## Sheets that contain sulfur, mean nearest-neighbour distance and interlayer binding energy

For 10 sheets that contain sulfur we now have mean nearest-neighbour distance and interlayer binding energy, calculated at the PET-OMAD-S+D3(BJ) level in UPET. They are all in the table.

```
crystal                             form  mean nearest-neighbour distance (Å)  binding energy of the two layers (J/m²)
WS2         turned 180°, S over a hollow                               2.3895                                     0.88
MoTeS             turned 180°, S over Te                               2.4949                                     0.74
Sb2TeSeS            parallel, Te over Se                               2.8258                                     0.68
SiSeS            turned 180°, Se over Si                               2.3511                                     0.52
SnS2      turned 180°, S over a deeper S                               2.5585                                     0.46
GaInS2         parallel, S over a hollow                               2.4181                                     0.44
GaS               turned 180°, S over Ga                               2.3164                                     0.43
SnSeS                parallel, S over Se                               2.6126                                     0.31
Al2SeS               parallel, Se over S                               2.3692                                     0.30
In2SeS               parallel, Se over S                               2.5671                                     0.30
```

The mean nearest-neighbour distance of Sb2TeSeS is largest in the table at 2.8258 Å, while that of GaS is smallest at 2.3164 Å. Sorting by mean nearest-neighbour distance leaves the interlayer binding energy column without any clear trend.